### Minimum optical phonon frequency and maximum zone-centre phonon frequency without LO shift of crystals that contain aluminium

Calculated values (SevenNet-0, SevenNet 0.13.0) of the minimum optical phonon frequency and maximum zone-centre phonon frequency without LO shift are listed for 11 crystals that contain aluminium. The mean atomic mass is not a calculated result. It follows from the formula.

```
crystal     structure  min. optical phonon at Γ (cm⁻¹)  max. phonon at Γ, no LO shift (cm⁻¹)  mean atomic mass (u)
ScAlBi2O6          R3                            74.65                                   670                  58.6
TaAlCo2        P4/mmm                            90.37                                   244                  81.4
Al2CuPtRu2     P4/mmm                            73.23                                   370                  85.8
Al2GaBSb3N       Amm2                            56.91                                   598                  64.2
LiZr2AlO6      P4/mmm                          -336.46                                   809                  31.2
BaHfAl2O6        Imm2                          -183.53                                   754                  46.6
CaAlAsO        P6_3mc                            61.63                                   696                  39.5
AlInCu2O4        P2/m                            21.87                                   670                  41.6
LiAlO2           R-3m                           226.97                                   665                  16.5
Al2Ru5           R-3m                            51.32                                   321                  79.9
AlFeCo2       Heusler                           177.90                                   312                  50.2
```

The maximum zone-centre phonon frequency without LO shift is highest for LiZr2AlO6 (809 cm⁻¹) and lowest for TaAlCo2 (244 cm⁻¹). Maximum zone-centre phonon frequency without LO shift and mean atomic mass mostly run opposite: a higher maximum zone-centre phonon frequency without LO shift usually means a lower mean atomic mass. Counterexample: BaHfAl2O6 and LiAlO2. Maximum zone-centre phonon frequency without LO shift: 754 cm⁻¹ and 665 cm⁻¹. Mean atomic mass: 46.6 u and 16.5 u. So BaHfAl2O6 has the higher maximum zone-centre phonon frequency without LO shift and yet the higher mean atomic mass. Likewise, Al2CuPtRu2 has a higher maximum zone-centre phonon frequency without LO shift than AlFeCo2 (370 cm⁻¹ compared with 312 cm⁻¹), whereas its mean atomic mass is higher (85.8 u compared with 50.2 u). Negative entries in the phonon table denote imaginary frequencies. Their presence shows that the structure is not stable in this form.